## Calculated formation energy, mean nearest-neighbour distance, density and elastic constant C11 of crystals that contain indium

We calculate the formation energy, mean nearest-neighbour distance, density and elastic constant C11 of 9 crystals that contain indium with PET-MAD-S 1.6, using UPET, and collect the values in the table below.

| crystal | formation energy (eV/atom) | mean nearest-neighbour distance (Å) | density (g/cm³) | C11 (GPa) |
|---|---|---|---|---|
| InB2Sb2As (I-4m2) | 0.2344 | 2.35 | 5.73 | 122.3 |
| In4Sb3As (P-43m) | -0.2569 | 2.74 | 5.62 | 63.1 |
| LiInPtSn (F-43m) | -0.4862 | 2.86 | 10.04 | 98.3 |
| AlGa3In2N6 (P3m1) | -0.5735 | 1.96 | 6.06 | 293.8 |
| Lu6ZnInC2 (P4/mmm) | -0.5964 | 2.54 | 9.98 | 196.1 |
| Al4In2PN5 (P3m1) | -0.8406 | 1.95 | 4.52 | 239.6 |
| In7CCl12 (R-3) | -0.8779 | 2.57 | 3.95 | 36.4 |
| ScInN2 (P-3m1) | -1.0814 | 2.27 | 6.55 | 385.6 |
| Cs2InCuI6 (Fm-3m) | -1.1432 | 3.12 | 5.07 | 5.7 |

Ranking the crystals by mean nearest-neighbour distance and by elastic constant C11 gives broadly opposite orders, with a larger mean nearest-neighbour distance usually meaning a lower elastic constant C11. LiInPtSn departs from this tendency: its mean nearest-neighbour distance is larger than that of In7CCl12 (2.86 Å against 2.57 Å), yet its elastic constant C11 is higher (98.3 GPa against 36.4 GPa). For the 3 crystals that contain nitrogen, the mean elastic constant C11 comes to 306.3 GPa. The remaining crystals average 87.0 GPa.